Calculated mean nearest-neighbour distance and formation energy of crystals of space group P3m1 that contain antimony

Below are calculated mean nearest-neighbour distance and formation energy for 9 crystals of space group P3m1 that contain antimony. The values come from PBE calculations run in VASP 6.6.1.

```
crystal    mean nearest-neighbour distance (Å)  formation energy (eV/atom)
GaBSbN3                                  1.809                       0.222
B3Sb2N                                   1.957                       0.773
Al3Sb2N                                  2.309                       0.006
Al2GaSb2N                                2.333                       0.092
GaB2Sb3                                  2.351                       0.351
In2BSb2As                                2.484                       0.200
InAu2Sb3                                 2.719                       0.061
ZrCdSb2                                  2.873                      -0.116
K2Cd2SbP                                 2.938                      -0.288
```

The mean nearest-neighbour distance ranges from 1.809 Å for GaBSbN3 to 2.938 Å for K2Cd2SbP. Crystals with a higher formation energy tend to have a smaller mean nearest-neighbour distance. In2BSb2As and Al3Sb2N do not follow this: In2BSb2As has the higher formation energy (0.200 eV/atom against 0.006 eV/atom), but its mean nearest-neighbour distance is larger (2.484 Å against 2.309 Å).